This table gives the band gaps for 11 crystals of space group P-1. The values come from calculations with PBEsol, done in FLEUR MaX-R8.1. The geometry of each crystal was relaxed beforehand, using r2SCAN. Unlike the other columns, the mean atomic mass comes from the formula alone. The band gaps here come from PBEsol. Such values are usually smaller than measured ones.

| crystal | band gap (eV) | mean atomic mass (u) |
|---|---|---|
| Si2GeSnO8 | 2.56 | 31.29 |
| Li4V2WMoO8 | 0.00 | 33.59 |
| HfSi2GeO8 | 2.78 | 36.27 |
| V2AlBiO8 | 1.92 | 38.82 |
| Li2VWO4 | 0.00 | 39.08 |
| ZrTiSi4 | 0.00 | 41.91 |
| V2GaBiO8 | 1.90 | 42.38 |
| AlCu | 0.00 | 45.26 |
| CuWO4 | 0.00 | 51.90 |
| La4LuSc3O12 | 3.77 | 52.87 |
| Hf2N2O | 1.88 | 80.20 |

In this table, the band gap and the mean atomic mass show no clear relation. The band gap is almost equal for V2GaBiO8 (1.90 eV) and Hf2N2O (1.88 eV). The mean atomic mass, however, is 42.38 u for V2GaBiO8 and 80.20 u for Hf2N2O. Among the crystals, 3 contain tungsten. Their mean band gap is 0.00 eV, against 1.85 eV for the rest.